Listed are 8 crystals of three elements with their shear modulus, longitudinal speed of sound and volume per atom, as calculated by PET-OMAD-S in UPET.

```
crystal            shear modulus (GPa)  longitudinal speed of sound (km/s)  volume per atom (Å³)
AlGa2As3 (Cmc2_1)                36.09                               4.920                 22.78
LuScS3 (Pnma)                    32.26                               4.690                 20.57
Ge3SnS4 (C2/m)                   30.02                               4.585                 20.20
SrCa3Si8 (C222)                  38.83                               6.196                 20.49
AlBSb2 (R3m)                     36.33                               4.747                 23.14
Lu2Si2O7 (C2/m)                  59.88                               5.994                 12.72
Cu2AuSn (Ama2)                   27.63                               3.519                 15.66
ZrTaV4 (Cm)                      22.45                               4.563                 15.24
```

The longitudinal speed of sound and the shear modulus tend to rise together, with a higher longitudinal speed of sound usually accompanied by a higher shear modulus. The tendency does not hold for AlGa2As3 compared with AlBSb2. With longitudinal speed of sound values of 4.920 km/s and 4.747 km/s, their shear moduli are 36.09 GPa and 36.33 GPa, so the shear modulus of AlGa2As3 is lower.